### Comparison of lattice parameter a, Young's modulus, lattice parameter b and minimum optical phonon frequency across crystals of space group Immm that contain nitrogen

Each row gives the calculated lattice parameter a, Young's modulus, lattice parameter b and minimum optical phonon frequency for one of 9 crystals of space group Immm that contain nitrogen. The calculations used SevenNet-0, run in SevenNet.

| crystal | a (Å) | Young's modulus (GPa) | b (Å) | min. optical phonon at Γ (cm⁻¹) |
|---|---|---|---|---|
| YSc2N3 | 3.284 | 268 | 4.67 | 178 |
| Sc4InN5 | 3.222 | 249 | 4.56 | 119 |
| Sc4GaN5 | 3.159 | 288 | 4.47 | 110 |
| Sc4AlN5 | 3.117 | 288 | 4.48 | -134 |
| HfTi4N5 | 3.057 | 331 | 4.32 | 112 |
| Ti2NbCN2 | 3.054 | 357 | 4.36 | 93 |
| Ti4NbN5 | 3.033 | 320 | 4.30 | 98 |
| Ti4WN5 | 3.028 | 273 | 4.25 | -71 |
| Ti2CrN3 | 2.987 | 227 | 4.18 | 19 |

No crystal in the table exceeds the minimum optical phonon frequency of YSc2N3, which is 178 cm⁻¹. None falls below that of Sc4AlN5, which is -134 cm⁻¹. Where the lattice parameter a is larger, the minimum optical phonon frequency is mostly higher too. Sc4AlN5 and Ti4NbN5 depart from this. Sc4AlN5 has the larger lattice parameter a (3.117 Å against 3.033 Å), yet its minimum optical phonon frequency is lower (-134 cm⁻¹ against 98 cm⁻¹). Ti4NbN5 and Ti4WN5 are close in lattice parameter a, at 3.033 Å and 3.028 Å, yet well apart in minimum optical phonon frequency, at 98 cm⁻¹ and -71 cm⁻¹. Some frequencies in the table are negative. These represent imaginary frequencies, and they indicate that the structure cannot remain stable in this form.